Table of volume per atom, density and formation energy for crystals of space group Cm

The table lists the volume per atom, density and formation energy of 16 crystals of space group Cm, calculated with PBEsol in VASP. The column of mean atomic mass is obtained directly from the composition.

```
crystal        mean atomic mass (u)  volume per atom (Å³)  density (g/cm³)  formation energy (eV/atom)
HfWN2                          97.6                  10.7           15.074                       -1.02
NiPt3Si4                       94.5                  14.1           11.116                       -0.70
MnFe2CoB2                      41.2                   8.5            8.014                       -0.38
MgZnHg6Se2S6                  102.7                  25.1            6.791                       -0.38
Ga2Cd3SnO8                     51.7                  12.7            6.745                       -1.39
Mo4TeSe7                       88.7                  22.0            6.684                       -0.56
Ga4N3F3                        37.8                  11.1            5.670                       -1.15
Al2Ga4Sb3N3                    61.7                  18.1            5.654                       -0.20
Mg6Bi3As                       84.8                  25.9            5.434                       -0.31
ZrSnPb2S6                      81.7                  26.6            5.106                       -0.68
MgZnCd2Se4                     78.8                  26.3            4.984                       -0.73
Ga3As2P                        65.0                  21.8            4.958                       -0.34
Al4In4Sb3AsP4                  70.7                  26.4            4.452                       -0.19
Ba3SrMg2P3Cl3                  62.3                  30.5            3.388                       -1.36
Cs4N3Cl3                       68.0                  35.8            3.152                       -0.92
MgZnS2                         38.5                  20.9            3.061                       -1.11
```

No crystal in the table exceeds Cs4N3Cl3 in volume per atom (35.8 Å³), and none falls below MnFe2CoB2 (8.5 Å³). A higher density mostly goes with a smaller volume per atom in these crystals. A deviation: ZrSnPb2S6 has density 5.106 g/cm³ and volume per atom 26.6 Å³, while MgZnS2 has density 3.061 g/cm³ and volume per atom 20.9 Å³. Although the density of ZrSnPb2S6 is higher, its volume per atom is larger. The higher density of ZrSnPb2S6 compared with MgZnS2, in spite of a larger volume per atom, is due to heavier atoms. The mean atomic mass is 81.7 u in ZrSnPb2S6 and 38.5 u in MgZnS2. The density of MgZnHg6Se2S6, 6.791 g/cm³, is close to that of Ga2Cd3SnO8, 6.745 g/cm³. Their volume per atom differs markedly, 25.1 Å³ against 12.7 Å³. Averaged over the 5 crystals that contain magnesium, the volume per atom is 25.7 Å³. The average over the others is 18.9 Å³.